Using the unnamed code at the RS-DDH level, the maximum gap near the Fermi level and maximum atomic spin moment were worked out for 9 point defects in crystals that contain oxygen, as the table shows. All crystal structures had been relaxed beforehand using HSE06.

| crystal | crystal structure | defect | max. gap near the Fermi level (eV) | max. spin moment of an atom (μB) |
|---|---|---|---|---|
| BaNi2As2O8 | R-3 | P-doped, cell of 52 atoms | 5.414 | 1.752 |
| SrTiO3 | I4/mcm | C-doped, cell of 40 atoms | 2.482 | 1.069 |
| LiNbO3 | R3c | Cd-doped, cell of 40 atoms | 2.537 | 0.802 |
| InAgSe2O8 | C2/m | N-doped, cell of 48 atoms | 3.381 | 0.509 |
| SnO2 | Pbcn | Ag-doped, cell of 24 atoms | 2.109 | 0.355 |
| Sr2TiO4 | I4/mmm | P-doped, cell of 35 atoms | 2.361 | 0.310 |
| BaGeB2O6 | R-3 | P-doped, cell of 40 atoms | 4.000 | 0.308 |
| Y2O3 | Ia-3 | As-doped, cell of 40 atoms | 2.599 | 0.304 |
| Y2Si2O7 | P2_1/m | H-doped, cell of 44 atoms | 4.218 | 0.094 |

In this table, the maximum atomic spin moment and the maximum gap near the Fermi level showed no clear relation to each other. Although the maximum atomic spin moment of P-doped BaGeB2O6 (0.308 μB) was close to that of As-doped Y2O3 (0.304 μB), their maximum gaps near the Fermi level differed markedly, at 4.000 eV and 2.599 eV.